For 13 crystals that contain calcium, the volume per atom and formation energy were calculated with PET-OMAD-S using UPET, and the results are collected in the following table.

```
crystal     structure  volume per atom (Å³)  formation energy (eV/atom)
CaTe        rock salt                  31.1                      -1.662
Ca3PbTe4        Pm-3m                  31.9                      -1.331
BaCaIN           Pmm2                  32.7                      -1.045
Ca2HN            R-3m                  15.6                      -0.892
Ca4Au2PbBi       R-3m                  26.1                      -0.744
CaP3             C2/m                  19.2                      -0.681
Ca3Zn4P4         Immm                  18.2                      -0.638
SrCaSi4          P2/c                  21.0                      -0.424
CaGaAgSb2        P3m1                  26.1                      -0.349
CaSc2Sn2         P4mm                  33.6                      -0.299
CaLiAlAg        F-43m                  19.3                      -0.163
CaC2           I4/mmm                  15.4                       0.068
Sr6Ca3La5          Pm                  42.2                       0.139
```

Sr6Ca3La5 has the largest volume per atom in the table, 42.2 Å³, and CaC2 the smallest volume per atom, 15.4 Å³. Comparing volume per atom with formation energy across the table reveals no clear pattern. Ca2HN and CaC2 have nearly the same volume per atom, 15.6 Å³ and 15.4 Å³, but clearly different formation energy, -0.892 eV/atom and 0.068 eV/atom.